## Point defects in crystals that contain lanthanum: maximum atomic spin moment and density of states near the Fermi level

Using PBEsol in the unnamed plane-wave code, I worked out the maximum atomic spin moment and density of states near the Fermi level for 11 point defects in crystals that contain lanthanum, and these calculated values make up the table below.

| crystal | crystal structure | defect | max. spin moment of an atom (μB) | DOS within 0.4 eV of the Fermi level (states/eV per atom) |
|---|---|---|---|---|
| LaTbCo4 | F-43m | La-on-Tb antisite, cell of 24 atoms | 5.9 | 1.960 |
| LaNiO3 | R-3c | Hf-doped, cell of 40 atoms | 0.0 | 0.387 |
| LaFeSi | P4/nmm | Mn-doped, cell of 24 atoms | 1.5 | 0.879 |
| LaCo2Ge2 | I4/mmm | Gd-doped, cell of 25 atoms | 7.0 | 0.858 |
| LaMn2Ge2 | I4/mmm | In-doped, cell of 25 atoms | 2.1 | 0.723 |
| LaNdTe6 | – | Te vacancy (next to 2 Nd and 4 Te), sheet, cell of 31 atoms | 3.2 | 0.925 |
| LaCoO3 | R-3c | Sn-doped, cell of 40 atoms | 1.9 | 0.469 |
| KLaMoO4 | P4/nmm | Ga-doped, cell of 28 atoms | 0.5 | 0.324 |
| La2Co3 | Cmce | 16.7% Fe | 1.8 | 1.089 |
| La2MgCoO6 | R-3 | Ir-doped, cell of 40 atoms | 0.9 | 0.422 |
| LaCoSi | P4/nmm | H interstitial, cell of 25 atoms | 0.3 | 0.703 |

There is a general tendency for the density of states near the Fermi level to be higher where the maximum atomic spin moment is larger. Gd-doped LaCo2Ge2 goes against this. Its maximum atomic spin moment is larger than that of La2Co3 with 16.7% Fe (7.0 μB against 1.8 μB), yet its density of states near the Fermi level is lower (0.858 states/eV per atom against 1.089 states/eV per atom). Likewise, In-doped LaMn2Ge2 has a larger maximum atomic spin moment than Mn-doped LaFeSi (2.1 μB and 1.5 μB respectively), but the density of states near the Fermi level of In-doped LaMn2Ge2 is lower, with 0.723 states/eV per atom against 0.879 states/eV per atom. The 4 crystals that contain oxygen have a mean density of states near the Fermi level of 0.400 states/eV per atom, whereas the others have a mean of 1.020 states/eV per atom. Of the crystals in the table, the La-on-Tb antisite in LaTbCo4 has the highest density of states near the Fermi level (1.960 states/eV per atom) and Ga-doped KLaMoO4 has the lowest density of states near the Fermi level (0.324 states/eV per atom).